**Distance to the site's neighbours, change in volume per atom and substitution energy of point defects in crystals that contain silicon**

For 12 point defects in crystals that contain silicon, the following table gives the distance to the site's neighbours, change in volume per atom and substitution energy as calculated with MACE-MPA-0 in MACE.

```
crystal	crystal structure	defect	mean distance to neighbours (Å)	change in volume (%)	substitution energy (eV)
TiSi	Cmmm	Sc-doped, cell of 32 atoms	2.8158	0.9	0.183
BaSi2	P4_132	Sb-doped, cell of 24 atoms	2.7417	2.8	-0.040
VSi2	P6_422	Bi-doped, cell of 27 atoms	2.7075	3.4	3.805
WMoSi2Ge2	P4mm	Nb-doped, cell of 24 atoms	2.6925	0.5	-0.755
PdPtSi2	Pmc2_1	As-doped, cell of 32 atoms	2.6658	0.9	0.665
WMoSi3Ge	P4mm	Re-doped, cell of 24 atoms	2.6323	-0.5	0.465
Si3Ge4Sn	Cm	Al-doped, cell of 32 atoms	2.5024	0.5	0.113
ZnGa2SiAs4	I-42m	Ge-doped, cell of 40 atoms	2.4961	-0.2	0.790
SiGe	Pm	P-doped, cell of 32 atoms	2.3860	-0.7	-0.077
SiC	P6_3mc	B-doped, −1% biaxial strain in the (0001) plane, cell of 32 atoms	1.9090	0.4	1.791
CdSiN2	Pna2_1	C-doped, cell of 32 atoms	1.8401	0.6	2.397
Ge2SiN4	I-42d	B-doped, cell of 28 atoms	1.6085	-4.7	-0.233
```

Of all the crystals in the table, Sc-doped TiSi has the largest distance to the site's neighbours at 2.8158 Å, while B-doped Ge2SiN4 has the smallest distance to the site's neighbours at 1.6085 Å. If you sort the crystals by distance to the site's neighbours, the change in volume per atom generally climbs along with it, if not at every single step. Not all crystals follow this pattern. The distance to the site's neighbours is larger for Re-doped WMoSi3Ge (2.6323 Å) than for C-doped CdSiN2 (1.8401 Å), whereas the change in volume per atom of Re-doped WMoSi3Ge (-0.5 %) is smaller than that of C-doped CdSiN2 (0.6 %).

The defect energies are for neutral defects, with atoms exchanged with the pure elements.